Calculated values of change in volume per atom and distance to the site's neighbours for 10 point defects in crystals that contain carbon are given below. All runs used SevenNet-0 in SevenNet.

```
crystal,crystal structure,defect,change in volume (%),mean distance to neighbours (Å)
Ti3CN2,P2_1/m,12.5% B,1.50,2.1632
YNi2B2C,I4/mmm,25% Cu,1.38,2.1652
Si3SnC4,P3m1,25% N,-0.52,1.9362
KSrCO3F,Amm2,"Bi-doped, +2% biaxial strain in the (11-20) plane, cell of 28 atoms",-0.68,2.5525
Hf2TaNbC4,P2/m,12.5% B,1.38,2.3086
Zr2CN,P4/mmm,"O-doped, cell of 32 atoms",0.17,2.4136
TaC,WC type,"O-doped, cell of 36 atoms",0.01,2.3577
Nb2AsC,P6_3/mmc,25% N,-0.20,2.2300
NbWCN,Pmm2,12.5% Bi,3.28,2.4477
HfC,rock salt,12.5% F,-0.47,2.3992
```

The largest change in volume per atom in the table was found for NbWCN with 12.5% Bi, at 3.28 %. The smallest change in volume per atom was that of Bi-doped KSrCO3F, at -0.68 %. No clear tendency linked the change in volume per atom to the distance to the site's neighbours among these crystals. The 3 crystals that contain nitrogen had a mean change in volume per atom of 1.65 %. The others had a mean of 0.13 %.